The table lists electron affinity, ionisation energy and band gap for 12 films that contain antimony. All values were calculated with PBEsol in GPAW 26.7.0.

| crystal | crystal structure | film | electron affinity (eV) | ionisation energy (eV) | band gap (eV) |
|---|---|---|---|---|---|
| GaSb(110) | zinc blende | 13.0 Å | 4.106 | 4.5 | 0.404 |
| AlGaSbP(11-20) | R3m | 8.2 Å | 4.063 | 4.9 | 0.880 |
| Ca2SbCl(11-20) | P3m1 | 9.2 Å | 2.801 | 4.1 | 1.290 |
| In3Sb2As(11-20) | P3m1 | 4.5 Å | 3.739 | 4.9 | 1.181 |
| AlGa3Sb4(010) | Cm | 8.7 Å | 4.060 | 4.6 | 0.587 |
| Al2GaSb3(010) | Imm2 | 19.6 Å | 4.132 | 4.7 | 0.606 |
| Sb2AsS2(110) | C2/m | 7.3 Å | 4.243 | 5.2 | 1.002 |
| CuSbS2(100) | Pnma | 15.0 Å | 4.897 | 5.1 | 0.220 |
| AlIn2Sb3(11-20) | P3m1 | 4.5 Å | 3.771 | 4.9 | 1.175 |
| In4BiSbP2(11-20) | – | 9 Å, Bi at the surface | 3.744 | 4.6 | 0.873 |
| Ga3SbAs2(010) | Cc | 3.6 Å | 3.670 | 5.2 | 1.530 |
| KSbO2(001) | C2/c | 6.9 Å | 2.608 | 4.5 | 1.880 |

At 1.880 eV, KSbO2(001) has the largest band gap in the table. At the other end stands CuSbS2(100), with 0.220 eV. Crystals with a larger band gap mostly have a smaller electron affinity. The rule has exceptions. One exception is Sb2AsS2(110). Its band gap of 1.002 eV exceeds the 0.587 eV of AlGa3Sb4(010). Its electron affinity, 4.243 eV, is nevertheless larger than the 4.060 eV of AlGa3Sb4(010).